Computed minimum direct gaps of selected crystals that contain selenium

Using Quantum ESPRESSO with PBEsol+D3(BJ), the minimum direct gaps of 11 crystals that contain selenium were calculated, and they are listed in the following table. Before these calculations, the structures were relaxed with a different method, PBE+D3(BJ). The column for mean atomic mass follows from the formula of each crystal and does not depend on the calculations.

```
crystal           mean atomic mass (u)  minimum direct gap (eV)
Ga4SeS3 (P3m1)                      57                      1.3
As2Se3 (P2_1/c)                     77                      1.0
Sb2Se3 (Pnma)                       96                      0.8
Sn5Se7S3 (Cm)                       83                      0.6
Ga4TeSe2S (P3m1)                    75                      0.5
In2SeS (P3m1)                       85                      0.4
GaInSe2 (P-3m1)                     86                      0.3
Ga2TeSe (R3m)                       87                      0.3
GaInSe2 (R3m)                       86                      0.3
InSe (P6_3/mmc)                     97                      0.3
Sb2Te2Se (R3m)                     116                      0.2
```

- As a tendency, the minimum direct gap decreases as the mean atomic mass increases, so crystals with a higher mean atomic mass mostly show a smaller minimum direct gap.
- An exception is Sb2Se3, whose mean atomic mass of 96 u is higher than that of In2SeS (85 u), while its minimum direct gap, 0.8 eV, is larger than that of In2SeS, 0.4 eV.
- The minimum direct gap ranges from 0.2 eV for Sb2Te2Se to 1.3 eV for Ga4SeS3.